Table of electron affinity and ionisation energy for films that contain germanium

The table below lists the electron affinity and ionisation energy of 12 films that contain germanium, all calculated with PBE in GPAW with local orbitals.

```
crystal          crystal structure                              film  electron affinity (eV)  ionisation energy (eV)
GeSn(110)              zinc blende                   4.4 Å, H-capped                    3.31                     4.8
Si3GeSn2(11-20)               P3m1                   8.4 Å, H-capped                    3.32                     4.6
SiGe2Sn(11-20)                 R3m                   6.3 Å, H-capped                    3.35                     4.6
Si2GeC(11-20)                  R3m                             3.6 Å                    4.03                     4.9
Ge3TeSeS(010)                   Cm                             6.0 Å                    4.15                     4.9
ZnGeAsP(11-20)                 R3m                             4.0 Å                    4.26                     5.4
GeSe2(110)                   I-42d                            10.7 Å                    4.37                     5.7
Ge2N2O(010)                 Cmc2_1                            11.7 Å                    4.69                     6.5
BeGeAsP(11-20)                 R3m                             9.5 Å                    4.80                     4.9
Ge3N4(0001)                 P6_3/m                             6.2 Å                    5.06                     6.1
GeO2(0001)                  P3_221                             7.7 Å                    5.38                     8.0
Ge4F(0001)                       –  13 Å, H-capped, F at the surface                    6.69                     6.8
```

The electron affinity runs from 3.31 eV for GeSn(110) up to 6.69 eV for Ge4F(0001). On the whole, electron affinity goes up with ionisation energy: where the ionisation energy is higher, the electron affinity tends to be larger too. Compare ZnGeAsP(11-20) and BeGeAsP(11-20): ZnGeAsP(11-20) has an ionisation energy of 5.4 eV and BeGeAsP(11-20) one of 4.9 eV, so ZnGeAsP(11-20) has the higher ionisation energy. Its electron affinity is smaller, though: 4.26 eV for ZnGeAsP(11-20), 4.80 eV for BeGeAsP(11-20). The 3 crystals that contain tin have a mean electron affinity of 3.33 eV, the others one of 4.83 eV.